Values of outward shift of the neighbours, maximum shift of a host atom and defect formation energy in phosphorus vacancies in crystals that contain phosphorus

For 8 phosphorus vacancies in crystals that contain phosphorus, the outward shift of the neighbours, maximum shift of a host atom and defect formation energy were calculated with MACE-MPA-0+D3(BJ) in MACE and are given below.

| crystal | crystal structure | defect | mean outward shift of neighbours (Å) | max. shift of a host atom (Å) | defect formation energy (eV) |
|---|---|---|---|---|---|
| In4As3P | P-43m | P vacancy, cell of 31 atoms | -0.496 | 0.5 | 1.6 |
| AlPS4 | P222 | P vacancy (site 1 of 2), cell of 23 atoms | -0.363 | 0.7 | 3.6 |
| InP | wurtzite | P vacancy, cell of 35 atoms | -0.427 | 0.5 | 1.8 |
| Ga4InP5 | Imm2 | P vacancy (next to 2 Ga and 2 In), cell of 29 atoms | -0.406 | 0.6 | 1.7 |
| Al4GaP5 | R3m | P vacancy (site 2 of 5), cell of 29 atoms | -0.363 | 0.4 | 3.0 |
| GaAlP2 | P-4m2 | P vacancy, cell of 31 atoms | -0.391 | 0.5 | 3.0 |
| Al2InP3 | Imm2 | P vacancy (next to 3 Al and 1 In), cell of 29 atoms | -0.282 | 0.8 | 3.1 |
| In2SbP | P-4m2 | P vacancy, cell of 31 atoms | -0.487 | 0.6 | 1.2 |

The outward shift of the neighbours follows the defect formation energy in most cases: a higher defect formation energy, a larger outward shift of the neighbours. Compare the P vacancy in In4As3P and the P vacancy in In2SbP: defect formation energy 1.6 eV and 1.2 eV, outward shift of the neighbours -0.496 Å and -0.487 Å. Despite the higher defect formation energy, the P vacancy in In4As3P has the smaller outward shift of the neighbours. In the table, the P vacancy in In2SbP has the lowest defect formation energy, 1.2 eV, and the P vacancy in AlPS4 the highest, 3.6 eV. Neutral defects only. The reference for exchanged atoms is the pure elements.